The 7 point defects in crystals that contain nitrogen below are listed with their density of states near the Fermi level and distance to the site's neighbours, computed by PBE in VASP.

\begin{tabular}{lrrrr}
\hline
crystal & crystal structure & defect & DOS within 0.4 eV of the Fermi level (states/eV per atom) & mean distance to neighbours (Å) \\
\hline
ZrHfCN & R3m & 25\% Bi & 0.209 & 2.468 \\
Nb4C3N & P-6m2 & 12.5\% W & 0.595 & 2.226 \\
HfN & rock salt & 12.5\% W & 0.315 & 2.284 \\
Ti4AlN5 & R-3m & 6.67\% O & 0.340 & 2.214 \\
Hf3Ti2N5 & R-3m & 6.67\% C & 0.370 & 2.252 \\
Hf2CN & C2 & S-doped, cell of 36 atoms & 0.227 & 2.472 \\
ZrHfN2 & P-6m2 & 12.5\% C & 0.251 & 2.283 \\
\hline
\end{tabular}

Of the crystals listed, S-doped Hf2CN has the largest distance to the site's neighbours (2.472 Å) and Ti4AlN5 with 6.67% O the smallest (2.214 Å). Crystals with a higher density of states near the Fermi level tend to have a smaller distance to the site's neighbours. An exception is Nb4C3N with 12.5% W: its density of states near the Fermi level is higher than that of Ti4AlN5 with 6.67% O (0.595 states/eV per atom against 0.340 states/eV per atom), yet its distance to the site's neighbours is larger (2.226 Å against 2.214 Å). Averaged over the 3 crystals that contain carbon, the distance to the site's neighbours is 2.389 Å. The average over the others is 2.258 Å.